Results for films with (010) faces: ionisation energy and minimum direct gap

We calculated the ionisation energy and minimum direct gap of 11 films with (010) faces with revTPSS, using VASP 6.6.1, and collect the results here. We took the structures as relaxed with r2SCAN and did not relax them again.

```
crystal	crystal structure	film	ionisation energy (eV)	minimum direct gap (eV)
ZrHfO4(010)	Pc	15.7 Å	7.2	4.013
KClO3(010)	P2_1/m	8.4 Å	6.6	5.511
PbF2(010)	Pnma	7.7 Å	6.5	4.575
PbSO3(010)	P2_1/m	10.6 Å	6.1	3.255
In3AsP2(010)	Imm2	18.9 Å	5.0	0.772
PbTe(010)	NiAs type	7.7 Å	4.9	0.731
Al4GaSb5(010)	Imm2	10.9 Å	4.8	1.205
In3Sb2As(010)	Imm2	6.8 Å	4.8	0.779
Sc3AlInN5(010)	Imm2	4.5 Å	3.9	1.200
ScTaO4(010)	P-1	10.2 Å	3.5	2.524
Sr2PdO3(010)	Immm	8.0 Å	3.2	0.229
```

The minimum direct gap and the ionisation energy tend to move in the same direction here, so crystals with a larger minimum direct gap generally have a higher ionisation energy. The trend does not hold for ScTaO4(010) and In3AsP2(010). With 2.524 eV against 0.772 eV, ScTaO4(010) has the larger minimum direct gap, and still its ionisation energy, at 3.5 eV, is lower than that of In3AsP2(010), at 5.0 eV. Of all the crystals listed, KClO3(010) has the largest minimum direct gap (5.511 eV) and Sr2PdO3(010) the smallest (0.229 eV).